## A table of effective electron mass, energy above the bulk, minimum direct gap and effective hole mass for single layers

I calculated the effective electron mass, energy above the bulk, minimum direct gap and effective hole mass of 8 single layers with rev-vdW-DF2. The program used was CP2K. The results are collected in the table.

```
crystal	electron mass (mₑ)	energy above the bulk (J/m²)	minimum direct gap (eV)	hole mass (mₑ)
InBrO	0.343	0.21	2.280	1.3
MoTe2	0.579	0.38	1.038	0.7
CdPSe3	0.171	0.30	1.577	0.5
SnSb2Te4	0.100	0.38	0.832	0.2
GeSb2Te3Se	0.106	0.48	0.757	0.9
W2MoSe3S3	0.454	0.37	1.661	0.5
MoO3	0.607	0.32	2.529	1.2
BN	0.931	0.36	4.700	0.7
```

The columns for minimum direct gap and energy above the bulk show a trend. The energy above the bulk mostly decreases as the minimum direct gap increases. One exception can be seen when BN is compared with InBrO. BN has the larger minimum direct gap, 4.700 eV against 2.280 eV. But its energy above the bulk is higher, 0.36 J/m² against 0.21 J/m². A mean energy above the bulk of 0.41 J/m² is found for the 3 crystals that contain tellurium. The remaining crystals give a mean of 0.31 J/m².